The table lists the band gaps of 15 crystals that contain selenium, calculated with HSE06 in VASP 6.6.1. Before these calculations, all structures had been relaxed with r2SCAN+rVV10. The mean atomic mass is taken from the formula rather than from the calculations.

| crystal | structure | mean atomic mass (u) | band gap (eV) |
|---|---|---|---|
| ZnSe | P4/nmm | 72.18 | 2.750 |
| Ge2SeS | Pmn2_1 | 64.07 | 1.512 |
| MoSe2 | P6_3/mmc | 84.63 | 1.409 |
| ZrHfSe4 | P2/m | 97.60 | 1.064 |
| GeSnSe2 | P2_1/m | 87.32 | 0.979 |
| WMo2Te4Se2 | P3m1 | 116.01 | 0.917 |
| Sn2TeSe | Pmn2_1 | 111.00 | 0.791 |
| Pb2SeS | P4mm | 131.36 | 0.636 |
| GeSe | P3m1 | 75.80 | 0.516 |
| Cd2SeS | P4/mmm | 83.96 | 0.489 |
| ZrTiSe4 | P2/m | 75.83 | 0.449 |
| GeSb2Se4 | R3m | 90.29 | 0.344 |
| H2SeC6S2Cl2 | P-1 | 22.16 | 0.215 |
| Ge2Sb2Se5 | P3m1 | 87.07 | 0.000 |
| Al3SbSeS2 | Cm | 49.40 | 0.000 |

The 3 crystals that contain antimony have a mean band gap of 0.115 eV, the others one of 0.977 eV. Within this table, the mean atomic mass does not follow the band gap in any clear way.